Using UPET at the PET-OMat-S level, we calculated the Poisson's ratio and bulk modulus of 19 crystals of space group C2/m that contain copper. The table summarizes the results.

\begin{tabular}{lrr}
\hline
crystal & Poisson's ratio & bulk modulus (GPa) \\
\hline
Al4Cu5Ir & 0.3879 & 121.38 \\
Ba3Cu2As4 & 0.2427 & 38.24 \\
CoCu3 & 0.3276 & 154.79 \\
Co2Cu4Ag & 0.3436 & 140.23 \\
AlNi2Cu3O6 & 0.3279 & 139.86 \\
CoCu2 & 0.3248 & 156.46 \\
NiCuAg2Au4Sn4 & 0.3889 & 75.09 \\
CuAgPd2 & 0.3483 & 136.93 \\
Cu3Au4PdSn4 & 0.3807 & 91.60 \\
TaCu5 & 0.3666 & 146.97 \\
Na2Cu2WO6 & 0.2507 & 65.13 \\
InCuSe2 & 0.3416 & 55.56 \\
In2NiCu & 0.3172 & 87.11 \\
CoCuAu2 & 0.3904 & 138.15 \\
Na2Cu2MoO6 & 0.2561 & 65.84 \\
NiCu4 & 0.3323 & 156.17 \\
ZnCuS2 & 0.3512 & 62.54 \\
Al3Cu3Ru4 & 0.3303 & 179.79 \\
Sr2CaMgCu4As4 & 0.2580 & 62.18 \\
\hline
\end{tabular}

At the extremes of Poisson's ratio lie CoCuAu2, with 0.3904, and Ba3Cu2As4, with 0.2427. Across these crystals, the bulk modulus does not follow the Poisson's ratio in any evident way. A nearly equal Poisson's ratio does not imply a similar bulk modulus: CuAgPd2 and ZnCuS2 show 0.3483 and 0.3512, but 136.93 GPa and 62.54 GPa. For the 3 crystals that contain gold, the Poisson's ratio averages 0.3867, compared with 0.3192 for the rest.